## The density of states near the Fermi level, lattice parameter b and volume per atom of crystals of space group Cmmm that contain tungsten

For 6 crystals of space group Cmmm that contain tungsten, the table gives the density of states near the Fermi level, lattice parameter b and volume per atom. These are calculated values, obtained with PBE in ABINIT 10.8.3. The mean atomic mass is included for reference and follows from the formula, not from any calculation.

```
crystal  DOS within 0.2 eV of the Fermi level (states/eV per atom)  b (Å)  mean atomic mass (u)  volume per atom (Å³)
ReW                                                          0.843  4.476                 185.0                  15.6
TaW                                                          0.765  4.615                 182.4                  17.0
WMo                                                          0.535  4.486                 139.9                  16.0
W5Mo                                                         0.501  4.501                 169.2                  16.1
NbW5                                                         0.430  4.523                 168.7                  16.4
TaW5                                                         0.413  4.534                 183.4                  16.4
```

The volume per atom and the lattice parameter b tend to move in the same direction here, so crystals with a larger volume per atom generally have a larger lattice parameter b. The lattice parameter b spans from 4.476 Å for ReW to 4.615 Å for TaW.